The table below lists density of states near the Fermi level, change in volume per atom and distance to the site's neighbours for 10 point defects in crystals that contain silicon, calculated with PBEsol in GPAW.

| crystal | crystal structure | defect | DOS within 0.4 eV of the Fermi level (states/eV per atom) | change in volume (%) | mean distance to neighbours (Å) |
|---|---|---|---|---|---|
| Pt2Ir2Si3Ge | Pm | 8.33% As | 0.18 | 0.696 | 2.62 |
| MoSiGe | I4mm | Sb-doped, cell of 27 atoms | 0.20 | 1.969 | 2.73 |
| Si3Ge2C | P3m1 | 16.7% Ga, +2.25% biaxial strain in the (0001) plane | 0.20 | 1.897 | 2.29 |
| CoSi2 | R-3m | Al-doped, −2.25% biaxial strain in the (111) plane, cell of 24 atoms | 0.27 | 2.365 | 2.46 |
| NiSi2 | I4/mmm | 25% Au, −0.75% biaxial strain in the (001) plane | 0.35 | 8.049 | 2.53 |
| WSiC2 | P6_3mc | Al-doped, cell of 32 atoms | 0.37 | 0.909 | 2.00 |
| NiPd2PtSi2 | P-4m2 | Au-doped, cell of 24 atoms | 0.46 | 1.023 | 2.68 |
| Sr5Si2Se | P4/mmm | 10% La | 0.52 | 1.137 | 3.12 |
| Ti2SiGe | C2/m | 14.3% As | 0.64 | 1.252 | 2.84 |
| YFe2Si2 | I4/mmm | Pt-doped, cell of 25 atoms | 0.76 | 1.353 | 2.38 |

Of all entries, Pt-doped YFe2Si2 shows the highest density of states near the Fermi level and Pt2Ir2Si3Ge with 8.33% As the lowest: 0.76 states/eV per atom against 0.18 states/eV per atom. The data show no consistent pattern between density of states near the Fermi level and distance to the site's neighbours.